We report the band gap, mean nearest-neighbour distance and ionisation energy of 11 films that contain vanadium, calculated at the PBEsol level with VASP.

```
crystal        crystal structure                    film  band gap (eV)  mean nearest-neighbour distance (Å)  ionisation energy (eV)
LaVO4(110)              I4_1/amd                   5.3 Å          3.335                                1.821                   7.198
CaV2O6(110)                 C2/m                   6.8 Å          2.860                                1.752                   7.525
MgV2O6(010)                 C2/m                   6.9 Å          2.719                                1.720                   7.590
V2CdO6(010)                 C2/m                   3.6 Å          2.500                                1.742                   7.410
VSbO4(100)                 I-4m2                   3.9 Å          2.429                                1.804                   6.830
BiVO4(110)              I4_1/amd                   7.7 Å          2.205                                1.817                   7.483
TaVCdO6(010)                  Cm                   5.5 Å          2.003                                1.817                   7.277
Sr2ScVO6(100)               I4/m                  11.1 Å          1.683                                1.973                   6.097
Ta2VN5(001)                    –  10 Å, V at the surface          0.925                                1.906                   5.537
VSnO4(100)                  Cmmm                   6.5 Å          0.408                                1.881                   6.563
VInC2(11-20)                 R3m                  10.2 Å          0.312                                1.922                   4.222
```

The mean nearest-neighbour distance and the ionisation energy broadly move in opposite directions: where the mean nearest-neighbour distance is larger, the ionisation energy is mostly lower. Compare BiVO4(110) and VSbO4(100): the mean nearest-neighbour distance is larger for BiVO4(110) (1.817 Å against 1.804 Å), while the ionisation energy of BiVO4(110) is higher (7.483 eV against 6.830 eV).